## Table of Debye temperature and density for crystals that contain carbon

Listed here are 13 crystals that contain carbon and their Debye temperature and density, each value calculated by UPET 0.3.1 with PET-OMAD-S.

| crystal | structure | elastic Debye temperature (K) | density (g/cm³) |
|---|---|---|---|
| Si6SnC3 | Cm | 557.80 | 3.91 |
| Sc6In2CN | Fm-3m | 516.29 | 4.92 |
| Ta2NbMoC2 | P3m1 | 397.97 | 11.98 |
| HfTaNb2C4 | I-4m2 | 551.32 | 10.94 |
| TiWSi2C4 | P3m1 | 524.05 | 6.01 |
| HfW3C4 | P-43m | 238.06 | 12.15 |
| Ti3SiC2 | P6_3/mmc | 774.23 | 4.61 |
| Ti4AlGaC2 | P-3m1 | 631.14 | 4.81 |
| TaNb3C2N2 | I4/mmm | 598.31 | 9.89 |
| Hf2TaC3 | I4/mmm | 517.56 | 13.54 |
| SiC | P6_3mc | 1112.31 | 3.22 |
| ZrNb3CN3 | Amm2 | 630.99 | 7.99 |
| HfNbC2 | P4/mmm | 567.09 | 10.60 |

On the whole, density runs against Debye temperature: the higher the Debye temperature, the lower the density, with exceptions. Compare HfNbC2 and Sc6In2CN. HfNbC2 has a higher Debye temperature (567.09 K vs 516.29 K), but its density is higher: 10.60 g/cm³ vs 4.92 g/cm³. Mean density: 11.81 g/cm³ for the 4 crystals that contain hafnium, 6.37 g/cm³ for the others. Of all entries, Hf2TaC3 has the highest density, 13.54 g/cm³, and SiC the lowest density, 3.22 g/cm³.